We calculated the elastic constant C44, bulk modulus, minimum direct gap and density of 8 crystals with the rock-salt structure. The calculations used r2SCAN+rVV10 and were run in VASP 6.6.1.

| crystal | C44 (GPa) | bulk modulus (GPa) | minimum direct gap (eV) | density (g/cm³) |
|---|---|---|---|---|
| ScN | 179 | 217 | 1.274 | 4.299 |
| YN | 132 | 173 | 0.965 | 5.859 |
| ZnO | 89 | 193 | 2.973 | 6.968 |
| CdS | 37 | 86 | 2.376 | 5.958 |
| NaF | 35 | 65 | 7.409 | 2.960 |
| LiCl | 28 | 37 | 7.354 | 2.154 |
| RbH | 7 | 13 | 3.238 | 2.723 |
| CsH | 4 | 11 | 2.538 | 3.552 |

The elastic constant C44 is highest for ScN (179 GPa) and lowest for CsH (4 GPa). As a tendency, the bulk modulus is higher in crystals whose elastic constant C44 is higher. YN and ZnO go against this. YN has a higher elastic constant C44 (132 GPa against 89 GPa), yet its bulk modulus is lower (173 GPa against 193 GPa).